Calculated defect formation energy and outward shift of the neighbours for point defects in crystals that contain silicon

Below are the defect formation energy and outward shift of the neighbours of 9 point defects in crystals that contain silicon. All values were calculated with PBE in Quantum ESPRESSO.

```
crystal	crystal structure	defect	defect formation energy (eV)	mean outward shift of neighbours (Å)
Si3Ge3N8	Cc	Si vacancy (site 1 of 3), cell of 27 atoms	11.173	0.156
NbPd2MoSi2	Pmn2_1	Pd vacancy (site 1 of 2), cell of 23 atoms	1.561	-0.138
LaScSi2O7	C2	O vacancy (site 2 of 4), cell of 32 atoms	5.743	-0.240
Si3GeO8	P2/m	Ge vacancy, cell of 47 atoms	10.124	0.055
SiC	P3m1	Si vacancy (site 4 of 5), cell of 39 atoms	6.867	0.261
W2MoSi6	C222	Si-on-Mo antisite, cell of 36 atoms	4.657	-0.012
NiRuSi2	Pmn2_1	Ru-on-Ni antisite, cell of 32 atoms	0.391	0.019
Si14GeSn	P-42m	Si vacancy (site 3 of 5), cell of 31 atoms	2.597	0.873
VNiSi	half-Heusler	V vacancy, cell of 23 atoms	0.261	0.068
```

The outward shift of the neighbours of the Si vacancy in Si14GeSn, 0.873 Å, is the largest value in the table, and that of the O vacancy in LaScSi2O7, -0.240 Å, is the smallest. Comparing the defect formation energy with the outward shift of the neighbours across the table reveals no clear pattern. For the 3 crystals that contain germanium, the mean outward shift of the neighbours comes to 0.361 Å. The remaining crystals have a mean of -0.007 Å.